This page collects the Fermi velocity and density of states near the Fermi level of 11 crystals that contain ruthenium, as calculated with PBEsol in SIESTA 5.4.2. Structures were not relaxed in these runs but taken from a prior relaxation with PBE. No calculation is needed for the mean atomic mass, which is fixed by the chemical formula.

| crystal | structure | mean Fermi velocity (×10⁵ m/s) | mean atomic mass (u) | DOS within 0.2 eV of the Fermi level (states/eV per atom) |
|---|---|---|---|---|
| Ni2RuGe | Heusler | 1.667 | 72.77 | 1.392 |
| CuAuPtRu | Pmm2 | 2.359 | 139.17 | 1.109 |
| Co3Ru | C2/m | 2.407 | 69.47 | 1.678 |
| AlFeNiRu | F-43m | 2.450 | 60.65 | 0.795 |
| FeRu | Cmmm | 3.576 | 78.46 | 1.279 |
| Hf2NiRu | P4/mmm | 3.978 | 129.19 | 0.730 |
| RhRu | C2/m | 4.985 | 101.99 | 1.178 |
| AlRu | CsCl type | 5.400 | 64.03 | 0.821 |
| RuSi2 | fluorite | 5.649 | 52.41 | 0.754 |
| ZrRu | CsCl type | 5.951 | 96.15 | 0.304 |
| YHfRu2 | P4/mmm | 6.703 | 117.38 | 0.422 |

YHfRu2 has the highest Fermi velocity in the table, at 6.703 ×10⁵ m/s, while Ni2RuGe has the lowest Fermi velocity, at 1.667 ×10⁵ m/s. There is a general tendency here: where the Fermi velocity is higher, the density of states near the Fermi level is usually lower. One exception is RhRu against AlFeNiRu: RhRu has the higher Fermi velocity (4.985 ×10⁵ m/s against 2.450 ×10⁵ m/s), yet its density of states near the Fermi level is higher, at 1.178 states/eV per atom compared with 0.795 states/eV per atom. The same happens with FeRu and CuAuPtRu: FeRu has the higher Fermi velocity (3.576 ×10⁵ m/s vs 2.359 ×10⁵ m/s), while its density of states near the Fermi level (1.279 states/eV per atom) is higher than that of CuAuPtRu (1.109 states/eV per atom). Of the crystals in the table, 3 contain nickel. Their mean Fermi velocity is 2.698 ×10⁵ m/s, while that of the others is 4.629 ×10⁵ m/s. Co3Ru and AlFeNiRu have almost the same Fermi velocity (2.407 ×10⁵ m/s and 2.450 ×10⁵ m/s), but their density of states near the Fermi level differs clearly: 1.678 states/eV per atom against 0.795 states/eV per atom.